## Crystals of space group Pmm2 and their minimum optical phonon frequency and shear modulus

This table holds calculated values for 8 crystals of space group Pmm2. It gives their minimum optical phonon frequency and shear modulus. SevenNet-0+D3(BJ) in SevenNet was used.

```
crystal	min. optical phonon at Γ (cm⁻¹)	shear modulus (GPa)
In2BrClO2	39.7	17
Zr2SeO3	53.9	30
Ti2BrN2Cl	59.5	27
KLiTa2O6	73.3	82
Ti2BrN2F	60.9	31
NaLiTa2O6	69.4	75
Ti2IBrN2	39.8	25
Sr2ZrHfO6	43.9	73
```

The shear modulus and the minimum optical phonon frequency tend to rise together. A higher shear modulus mostly goes with a higher minimum optical phonon frequency. One exception is Sr2ZrHfO6. It has a higher shear modulus than Ti2BrN2Cl (73 GPa against 27 GPa), but a lower minimum optical phonon frequency (43.9 cm⁻¹ against 59.5 cm⁻¹). The minimum optical phonon frequency is highest for KLiTa2O6 (73.3 cm⁻¹) and lowest for In2BrClO2 (39.7 cm⁻¹).